The table lists surface energy, work function and mean nearest-neighbour distance for 16 films with (11-20) faces that contain germanium, all calculated with PBEsol in GPAW 26.7.0.

| crystal | crystal structure | film | surface energy (J/m²) | work function (eV) | mean nearest-neighbour distance (Å) |
|---|---|---|---|---|---|
| GeBiTe2(11-20) | R-3m | 4.1 Å | 0.284 | 4.2 | 2.7853 |
| YAuGe(11-20) | P6_3mc | 8.8 Å | 1.478 | 3.9 | 2.6650 |
| CaSiGe(11-20) | R3m | 11.7 Å | 0.963 | 3.1 | 2.6084 |
| VGe2Sb(11-20) | R3m | 5.5 Å | 0.712 | 4.3 | 2.5151 |
| Ti2SiGe(11-20) | P-6m2 | 7.0 Å | 1.713 | 3.5 | 2.4436 |
| NiRuGe4(11-20) | R-3m | 6.1 Å | 1.118 | 4.6 | 2.4369 |
| Be2GaCo4Ge(11-20) | R-3m | 7.7 Å | 2.410 | 5.0 | 2.3122 |
| Ge3Sn2C(11-20) | P3m1 | 7.9 Å | 0.727 | 4.3 | 2.2890 |
| Si3Ge4C(11-20) | P3m1 | 7.5 Å | 0.696 | 4.6 | 2.2152 |
| Si2Ge2SnC(11-20) | P3m1 | 7.6 Å | 1.152 | 4.6 | 2.1751 |
| Si3Ge2C(11-20) | P3m1 | 5.5 Å | 0.801 | 4.8 | 2.1575 |
| Si4GeC(11-20) | P3m1 | 5.5 Å | 1.063 | 4.8 | 2.1088 |
| VGe2B(11-20) | P3m1 | 5.4 Å | 0.790 | 4.4 | 2.0663 |
| SnGeSiC(11-20) | P3m1 | 5.6 Å | 1.065 | 5.0 | 2.0492 |
| Si2GeC(11-20) | R3m | 7.0 Å | 1.222 | 4.7 | 2.0001 |
| SiGeC(11-20) | P3m1 | 4.9 Å | 1.307 | 4.9 | 1.9621 |

On the whole, a larger mean nearest-neighbour distance went with a smaller work function in this table. Be2GaCo4Ge(11-20) and VGe2B(11-20) did not fit the tendency. Be2GaCo4Ge(11-20) had the larger mean nearest-neighbour distance, 2.3122 Å against 2.0663 Å, and still the larger work function, 5.0 eV against 4.4 eV. Although Ti2SiGe(11-20) and NiRuGe4(11-20) were close in mean nearest-neighbour distance (2.4436 Å, 2.4369 Å), their work function was not: 3.5 eV for Ti2SiGe(11-20), 4.6 eV for NiRuGe4(11-20).